We calculated minimum direct gap, ionisation energy, electron affinity and mean nearest-neighbour distance for 7 films with (11-20) faces with PBEsol in GPAW, and the results are collected in the table below.

| crystal | crystal structure | film | minimum direct gap (eV) | ionisation energy (eV) | electron affinity (eV) | mean nearest-neighbour distance (Å) |
|---|---|---|---|---|---|---|
| Zn2AsI(11-20) | P3m1 | 4.2 Å | 2.9 | 5.73 | 3.076 | 2.4150 |
| Zn3SeS2(11-20) | P3m1 | 5.8 Å | 2.3 | 5.89 | 3.719 | 2.2902 |
| Ga2InSb2As(11-20) | P3m1 | 4.3 Å | 1.4 | 5.00 | 3.814 | 2.5472 |
| GaCuTeS(11-20) | R3m | 7.9 Å | 1.1 | 4.85 | 4.138 | 2.3253 |
| Hg2TeS(11-20) | R3m | 6.6 Å | 0.8 | 5.19 | 4.375 | 2.5747 |
| Al2PN(11-20) | R3m | 5.2 Å | 0.8 | 5.22 | 4.452 | 1.9742 |
| SiC2(11-20) | P-3m1 | 4.4 Å | 0.2 | 4.79 | 4.621 | 1.5702 |

In most cases a larger minimum direct gap goes along with a smaller electron affinity. SiC2(11-20) comes out on top for electron affinity with 4.621 eV, while Zn2AsI(11-20) sits at the bottom with 3.076 eV.